## Formation energy, density and volume per atom for a set of crystals that contain oxygen

We calculated the formation energy, density and volume per atom of 13 crystals that contain oxygen with MACE-MPA-0, using MACE. The results are given in the table. Unlike the other columns, the mean atomic mass comes from the formula, not from the calculations.

\begin{tabular}{lrrrr}
\hline
crystal & mean atomic mass (u) & formation energy (eV/atom) & density (g/cm³) & volume per atom (Å³) \\
\hline
Al2SiO5 (Pnma) & 20.26 & -3.102 & 3.13 & 10.7 \\
Ti3GeO8 (P4/mmm) & 28.69 & -2.514 & 5.12 & 9.3 \\
LiTi2SbO6 (R3) & 32.04 & -2.572 & 4.47 & 11.9 \\
Zr3Ti2O10 (I4/mmm) & 35.29 & -3.204 & 5.49 & 10.7 \\
Zr2TiGeO8 (Pmmm) & 35.91 & -2.925 & 5.07 & 11.8 \\
CaZnSO (Pmm2) & 38.38 & -1.590 & 3.64 & 17.5 \\
KScSn2O6 (P4/mmm) & 41.75 & -1.962 & 5.27 & 13.1 \\
YAgO3 (P6\_3cm) & 48.95 & -1.873 & 5.71 & 14.2 \\
ZrHfGe2O6 (P4/mmm) & 51.10 & -2.197 & 6.01 & 14.1 \\
Ba3SrZr2O8 (Amm2) & 57.86 & -3.188 & 5.58 & 17.2 \\
Ru2SnPbO6 (P4/mmm) & 62.40 & -1.007 & 8.12 & 12.8 \\
Hf2SnO6 (C222) & 63.52 & -2.772 & 4.27 & 24.7 \\
Cs6IClO2 (P-6m2) & 99.18 & -1.415 & 4.01 & 41.1 \\
\hline
\end{tabular}

- Crystals with a higher mean atomic mass mostly have a larger volume per atom as well.
- Compare Ru2SnPbO6 and CaZnSO. The mean atomic mass is 62.40 u for Ru2SnPbO6 and 38.38 u for CaZnSO. The volume per atom of Ru2SnPbO6, 12.8 Å³, is nevertheless smaller than that of CaZnSO, 17.5 Å³.
- The volume per atom ranges from 9.3 Å³ for Ti3GeO8 to 41.1 Å³ for Cs6IClO2.